Calculated values of band gap and effective hole mass for crystals of two elements

The table lists the band gap and effective hole mass of 6 crystals of two elements, calculated with PBE+D3 in Quantum ESPRESSO. The geometries entering these calculations had been relaxed with PBEsol. Calculations with PBE+D3 usually underestimate band gaps relative to measurement.

```
crystal         band gap (eV)  hole mass (mₑ)
Mg3P2 (P-3m1)            1.20             0.3
GaN (wurtzite)           1.96             0.4
SiC (R3m)                1.97             0.6
BaO2 (Cmcm)              2.55             2.1
SrO2 (Cmcm)              2.61             1.6
Si3N4 (P6_3/m)           4.32             1.0
```

Crystals with a larger band gap tend to have a larger effective hole mass as well. The trend does not hold for Si3N4 and BaO2. Although the band gap of Si3N4 is larger (4.32 eV compared with 2.55 eV), its effective hole mass is smaller, at 1.0 mₑ against 2.1 mₑ. The effective hole mass spans from 0.3 mₑ for Mg3P2 to 2.1 mₑ for BaO2.